# Summary of mean nearest-neighbour distance and formation energy across crystals that contain indium

The table lists mean nearest-neighbour distance and formation energy for 19 crystals that contain indium, calculated with PBEsol in Quantum ESPRESSO. Only the mean atomic mass is not computed here. It is derived from the formula.

```
crystal,mean atomic mass (u),mean nearest-neighbour distance (Å),formation energy (eV/atom)
Li7InO4 (Pmmm),19,1.8989,-1.4400
Sr3Zr3In2N2 (P-4m2),79,2.5200,-0.6115
In2O3 (Pbcn),56,2.1383,-1.6477
Na2In3AgS6 (C2/m),58,2.6543,-0.7474
AlIn2P2N (Imm2),55,2.2722,-0.2448
InMo3Se3 (P6_3/m),91,2.6925,-0.4387
In2CuSn2 (C2/c),106,2.7053,-0.0172
InNiAu2 (Pmmm),142,2.8277,-0.0926
GaIn3As4 (P-43m),89,2.5388,-0.2093
AlGaIn4N6 (P3m1),53,2.0396,-0.2979
V2InTlO6 (R-3),52,1.7715,-1.6105
AlGa2In3As6 (P3m1),80,2.5220,-0.2355
LiIn2CuF8 (C2/m),38,2.0601,-2.2825
In2PBr (Pmn2_1),85,2.6256,-0.2601
In6Sb5P (Pmm2),111,2.7282,-0.0781
Al2GaIn9N12 (P31m),55,2.0516,-0.2599
In5Sb3P2 (R3m),100,2.6675,-0.0766
Sc2AlIn3N6 (Cm),45,2.0152,-0.8024
Sc2InN3 (P3m1),41,2.0966,-1.1637
```

The mean nearest-neighbour distance ranges from 1.7715 Å for V2InTlO6 to 2.8277 Å for InNiAu2. The mean nearest-neighbour distance and the mean atomic mass tend to rise together, with some exceptions. LiIn2CuF8 and V2InTlO6 run against this: LiIn2CuF8 has the larger mean nearest-neighbour distance (2.0601 Å against 1.7715 Å), yet its mean atomic mass is lower, 38 u against 52 u. A further exception: Sc2InN3 has the larger mean nearest-neighbour distance (2.0966 Å against 2.0396 Å), yet its mean atomic mass is lower than that of AlGaIn4N6 (41 u against 53 u).